Below, 14 point defects in crystals that contain cobalt are compared by their maximum atomic spin moment and density of states near the Fermi level. Every entry is a calculated result, obtained with r2SCAN in VASP. Each crystal structure had first been relaxed using PBEsol.

| crystal | crystal structure | defect | max. spin moment of an atom (μB) | DOS within 0.4 eV of the Fermi level (states/eV per atom) |
|---|---|---|---|---|
| FeCo3Ni3Pt | Pmm2 | 16.7% Ir | 3.040 | 0.925 |
| Co2Cu | P-3m1 | 12.5% Fe | 2.816 | 0.658 |
| Fe3Co | P4/mmm | 25% Mn | 2.774 | 0.615 |
| YCo5 | P6/mmm | 10% Fe | 2.755 | 0.926 |
| CoNiPd | P3m1 | 25% Ag | 2.066 | 0.933 |
| CoCuPt | P3m1 | 25% Ag | 2.028 | 0.715 |
| CoCu3 | Cmcm | 16.7% Au | 1.953 | 0.557 |
| Co | hcp | Ta-doped, cell of 36 atoms | 1.798 | 0.824 |
| ZrCo2 | cubic Laves | Co-on-Zr antisite, cell of 24 atoms | 1.750 | 0.944 |
| TaCo4Mo | F-43m | Co-on-Mo antisite, cell of 24 atoms | 1.691 | 1.077 |
| TiAlCo4 | F-43m | Pb-doped, cell of 24 atoms | 1.488 | 0.981 |
| TiCo2Sn | Heusler | 25% Mo | 1.275 | 0.270 |
| VCo4Ni3Si4 | Pm | 25% Cu | 1.064 | 0.536 |
| ZrCoNiSi2 | I-4m2 | Sc-doped, cell of 25 atoms | 0.894 | 0.431 |

The maximum atomic spin moment ranges from 0.894 μB for Sc-doped ZrCoNiSi2 to 3.040 μB for FeCo3Ni3Pt with 16.7% Ir. The density of states near the Fermi level and the maximum atomic spin moment appear to vary independently of each other within this set. The density of states near the Fermi level hardly separates FeCo3Ni3Pt with 16.7% Ir (0.925 states/eV per atom) from CoNiPd with 25% Ag (0.933 states/eV per atom). The maximum atomic spin moment does, with 3.040 μB against 2.066 μB.